### Films that contain titanium: calculated mean nearest-neighbour distance and work function

This table holds the mean nearest-neighbour distance and work function that I calculated for 10 films that contain titanium. The calculations were done with PBEsol in the unnamed plane-wave code.

| crystal | crystal structure | film | mean nearest-neighbour distance (Å) | work function (eV) |
|---|---|---|---|---|
| LiTiO2(11-20) | R-3m | 7.2 Å | 1.951 | 2.5 |
| Ti2Pd(101) | I4/mmm | 11.8 Å | 2.656 | 3.4 |
| HfTiGe2(010) | P2_1/m | 9.5 Å | 2.575 | 3.8 |
| TiNbCN(010) | C2/m | 6.1 Å | 2.045 | 3.8 |
| TiNbC2(110) | P4/mmm | 11.0 Å | 2.122 | 3.8 |
| Ti2TaSi3(010) | – | 12 Å, Ta at the surface | 2.623 | 4.0 |
| TiTa4Mo5(101) | P4/mmm | 9.4 Å | 2.624 | 4.0 |
| ZrTi2TaSi4(100) | – | 10 Å, Ta at the surface | 2.549 | 4.1 |
| Ti2CoReSi2(10-10) | – | 8 Å, Co at the surface | 2.403 | 4.3 |
| TiNbRu2(110) | – | 9 Å, Ru at the surface | 2.602 | 4.5 |

I find the largest mean nearest-neighbour distance for Ti2Pd(101) (2.656 Å) and the smallest for LiTiO2(11-20) (1.951 Å). Comparing the work function with the mean nearest-neighbour distance, I find no consistent pattern.